Calculated volume per atom, density and minimum direct gap: crystals that contain tellurium

Here you find 17 crystals that contain tellurium. For each of them, the volume per atom, density and minimum direct gap were calculated with PBEsol in VASP 6.6.1, and the table shows the results.

| crystal | structure | volume per atom (Å³) | density (g/cm³) | minimum direct gap (eV) |
|---|---|---|---|---|
| Ba2MgTe3 | P-6 | 49.86 | 3.78 | 1.352 |
| Pb3Te2Se | P-3m1 | 31.67 | 8.35 | 0.488 |
| Zn4CdTe5 | I-4m2 | 29.13 | 5.77 | 1.044 |
| Mg2TeSe | R3m | 29.60 | 3.58 | 1.655 |
| TaNbCu6Te8 | P-42m | 25.17 | 6.91 | 1.257 |
| Bi4Te3Se3 | C2 | 30.65 | 7.89 | 0.519 |
| Li2AlInTe4 | I-4 | 30.96 | 4.47 | 1.855 |
| Cd4Pb2Te3Se3 | P3m1 | 34.38 | 5.97 | 0.416 |
| Ba2LaAg5Te6 | C2/m | 29.57 | 6.89 | 1.059 |
| Cs2TeBr6 | Fm-3m | 35.66 | 4.52 | 2.187 |
| LiScTe2 | R3m | 32.55 | 3.92 | 1.817 |
| Cd2Pb2TeS3 | R3m | 31.81 | 5.63 | 0.702 |
| Ca3Te2Se | P-6m2 | 29.55 | 4.26 | 2.390 |
| Cs2Te | Pnma | 50.43 | 4.32 | 1.834 |
| AlGa3Ag4Te8 | C2 | 29.85 | 5.87 | 0.419 |
| Mg2Zn4Te3S3 | P3m1 | 24.76 | 4.41 | 0.625 |
| Mg4Cd4Te7Se | P3m1 | 32.97 | 4.78 | 1.120 |

With 2.390 eV, the minimum direct gap of Ca3Te2Se is the largest in this table. The minimum direct gap of Cd4Pb2Te3Se3, 0.416 eV, is the smallest. As a tendency, a crystal with a higher density has a smaller minimum direct gap. One exception is TaNbCu6Te8, whose density of 6.91 g/cm³ is higher than the 4.41 g/cm³ of Mg2Zn4Te3S3, whilst its minimum direct gap, 1.257 eV, is larger than 0.625 eV. A close density does not mean a close minimum direct gap. For Li2AlInTe4, the density is 4.47 g/cm³ and the minimum direct gap 1.855 eV, for Mg2Zn4Te3S3 the density is 4.41 g/cm³ and the minimum direct gap 0.625 eV. Averaged over the 3 crystals that contain lead, the minimum direct gap comes to 0.535 eV. The other crystals average 1.367 eV.